What follows is a table of formation energy and mean nearest-neighbour distance for 11 crystals that contain ruthenium, computed with the unnamed plane-wave code at the LDA level. No calculation is needed for the mean atomic mass, which is obtained from the composition given by the formula. Whether every crystal in this set can be made is not something these calculations reveal, and some of the structures exist only on paper.

```json
[
  {"crystal": "Ru2W", "structure": "P-3m1", "formation energy (eV/atom)": 0.24, "mean nearest-neighbour distance (Å)": 2.5756, "mean atomic mass (u)": 129},
  {"crystal": "Sc3HfRu8", "structure": "R3m", "formation energy (eV/atom)": -0.33, "mean nearest-neighbour distance (Å)": 2.6827, "mean atomic mass (u)": 93},
  {"crystal": "FeRuSe4", "structure": "P2/m", "formation energy (eV/atom)": -0.49, "mean nearest-neighbour distance (Å)": 2.3437, "mean atomic mass (u)": 79},
  {"crystal": "Al2CuRu", "structure": "Cmmm", "formation energy (eV/atom)": -0.25, "mean nearest-neighbour distance (Å)": 2.4982, "mean atomic mass (u)": 55},
  {"crystal": "NiRuSi2", "structure": "P2_1", "formation energy (eV/atom)": -0.68, "mean nearest-neighbour distance (Å)": 2.3482, "mean atomic mass (u)": 54},
  {"crystal": "CoRu3Si8", "structure": "Pm-3m", "formation energy (eV/atom)": -0.39, "mean nearest-neighbour distance (Å)": 2.3081, "mean atomic mass (u)": 49},
  {"crystal": "Ru3OsB8", "structure": "Amm2", "formation energy (eV/atom)": -0.29, "mean nearest-neighbour distance (Å)": 1.9138, "mean atomic mass (u)": 48},
  {"crystal": "BaCaRu2O6", "structure": "Imm2", "formation energy (eV/atom)": -2.11, "mean nearest-neighbour distance (Å)": 2.0494, "mean atomic mass (u)": 48},
  {"crystal": "Al6CuRuMo", "structure": "I4mm", "formation energy (eV/atom)": -0.05, "mean nearest-neighbour distance (Å)": 2.4899, "mean atomic mass (u)": 47},
  {"crystal": "V2IrRuO8", "structure": "P2/m", "formation energy (eV/atom)": -1.96, "mean nearest-neighbour distance (Å)": 1.8883, "mean atomic mass (u)": 44},
  {"crystal": "CoNi2RuSi8", "structure": "P2/m", "formation energy (eV/atom)": -0.50, "mean nearest-neighbour distance (Å)": 2.3003, "mean atomic mass (u)": 42}
]
```

- The mean nearest-neighbour distances and mean atomic masses in the table broadly rise together, so that a crystal with a larger mean nearest-neighbour distance usually also has a higher mean atomic mass.
- One departure from this trend is Al6CuRuMo: its mean nearest-neighbour distance of 2.4899 Å is larger than that of CoRu3Si8 (2.3081 Å), yet its mean atomic mass, 47 u, is lower than the 49 u of CoRu3Si8.
- Another case of this kind involves CoNi2RuSi8 and Ru3OsB8. With 2.3003 Å, the mean nearest-neighbour distance of CoNi2RuSi8 is larger than the 1.9138 Å found for Ru3OsB8, and yet the mean atomic mass of CoNi2RuSi8 (42 u) is lower than that of Ru3OsB8 (48 u).
- The mean nearest-neighbour distance is largest for Sc3HfRu8, with 2.6827 Å, and smallest for V2IrRuO8, with 1.8883 Å.